# A table of Poisson's ratio, formation energy and elastic constant C13 for crystals of space group P3m1

I ran MACE-MPA-0 calculations in MACE for 9 crystals of space group P3m1, and the table below gives the Poisson's ratio, formation energy and elastic constant C13 that came out of them.

| crystal | Poisson's ratio | formation energy (eV/atom) | C13 (GPa) |
|---|---|---|---|
| NbWC | 0.377 | -0.30 | 170 |
| InAuSe2 | 0.428 | -0.28 | 12 |
| InAuPd2Sn | 0.376 | -0.40 | 57 |
| AlCuAg2 | 0.342 | -0.03 | 66 |
| ZnCdO2 | 0.385 | -1.31 | 84 |
| Al7Co2Ni2Cu4 | 0.322 | -0.15 | 66 |
| SrMgCuP2 | 0.248 | -0.69 | 31 |
| TaNbN | 0.396 | -0.86 | 207 |
| LiInTeSe | 0.324 | -0.66 | 12 |

The elastic constant C13 and the formation energy do not seem to be connected in any obvious way here. The highest formation energy belongs to AlCuAg2 and the lowest formation energy belongs to ZnCdO2, with values of -0.03 eV/atom and -1.31 eV/atom. If you separate out the 3 crystals that contain copper, their mean formation energy is -0.29 eV/atom, against -0.64 eV/atom for the remaining ones.

Whether all of these crystals can be made is not something these calculations can tell, and some of them exist only on paper so far.